Here are 15 films with (11-20) faces with their ionisation energy and electron affinity. The values come from HSE06 calculations run in VASP 6.6.1. Before these calculations, the structures had been relaxed with PBEsol.

```
crystal	crystal structure	film	ionisation energy (eV)	electron affinity (eV)
BN(11-20)	wurtzite	6.4 Å	7.349	2.315
InN(11-20)	wurtzite	8.8 Å	5.907	4.739
Al2BiAs(11-20)	R3m	8.5 Å	4.992	3.807
MgGeN2(11-20)	P3m1	9.6 Å	5.621	3.648
KScO2(11-20)	R-3m	8.0 Å	4.603	1.083
Al2CS(11-20)	R3m	6.9 Å	5.343	3.429
LiCuBrCl(11-20)	P3m1	3.9 Å	6.300	2.175
Al3AsP2(11-20)	P3m1	3.9 Å	6.379	3.493
Zn2SeS(11-20)	R3m	7.8 Å	6.519	3.171
MgTe(11-20)	wurtzite	6.8 Å	6.345	2.856
Al2GaSb3(11-20)	P3m1	8.7 Å	5.181	3.929
BaHfN2(11-20)	R3m	3.6 Å	3.673	1.800
SrMg2Bi2(11-20)	P-3m1	9.6 Å	4.299	3.126
Hg3Te2Se(11-20)	P3m1	6.8 Å	5.465	4.085
KGdS2(11-20)	R-3m	6.1 Å	4.703	2.204
```

I don't see any clear relation between ionisation energy and electron affinity in this table.